Calculations with r2SCAN in VASP provided the defect formation energy and maximum gap near the Fermi level of 17 point defects in crystals that contain oxygen, which are summarized in the table below.

\begin{tabular}{lrrrr}
\hline
crystal & crystal structure & defect & defect formation energy (eV) & max. gap near the Fermi level (eV) \\
\hline
MgZn2O3 & P-3m1 & Mg vacancy, cell of 23 atoms & 7.661 & 2.318 \\
FeSbO4 & I-4m2 & O vacancy (next to 2 Fe and 1 Sb), cell of 35 atoms & 3.475 & 1.096 \\
SrLu2O4 & Cmcm & Lu-on-Sr antisite, cell of 28 atoms & 0.692 & 3.340 \\
VSO5 & P4/n & O vacancy (1-fold site), cell of 27 atoms & 2.934 & 1.517 \\
MgZnO2 & P3m1 & Zn vacancy, cell of 35 atoms & 6.283 & 2.425 \\
Rb3NbO8 & I-42m & Rb vacancy (8-fold site), cell of 23 atoms & 4.354 & 3.049 \\
ZrTi3O8 & Pm & Ti vacancy (site 2 of 3), cell of 23 atoms & 14.898 & 2.378 \\
Ba3Zr2O7 & I4/mmm & O vacancy (site 2 of 3), cell of 23 atoms & 6.931 & 2.827 \\
HfTiGe2O8 & Immm & O vacancy (next to 1 Ge, 1 Hf and 1 Ti), cell of 35 atoms & 5.258 & 1.685 \\
YTaSi2O8 & I-4 & O vacancy (site 2 of 2), cell of 23 atoms & 5.919 & 1.877 \\
Li6BrClO2 & P4/mmm & Cl-on-Br antisite, cell of 40 atoms & -0.510 & 5.269 \\
TiO2 & rutile & O vacancy, cell of 23 atoms & 0.358 & 2.154 \\
ZrSiO4 & I4\_1/a & O vacancy, cell of 23 atoms & 6.223 & 2.522 \\
PtO2 & Pnnm & H interstitial, cell of 25 atoms & -0.128 & 0.723 \\
InGaZnO4 & R3m & S interstitial, cell of 29 atoms & 4.265 & 1.256 \\
AlGaO3 & R3c & Al-on-Ga antisite, cell of 40 atoms & -3.132 & 4.931 \\
CuBiSeO & P4/nmm & Bi vacancy, cell of 31 atoms & 1.085 & 0.682 \\
\hline
\end{tabular}

For these crystals, knowing the defect formation energy says little about the maximum gap near the Fermi level.

Each defect is taken as neutral, and its energy is computed for atoms exchanged with the pure elements.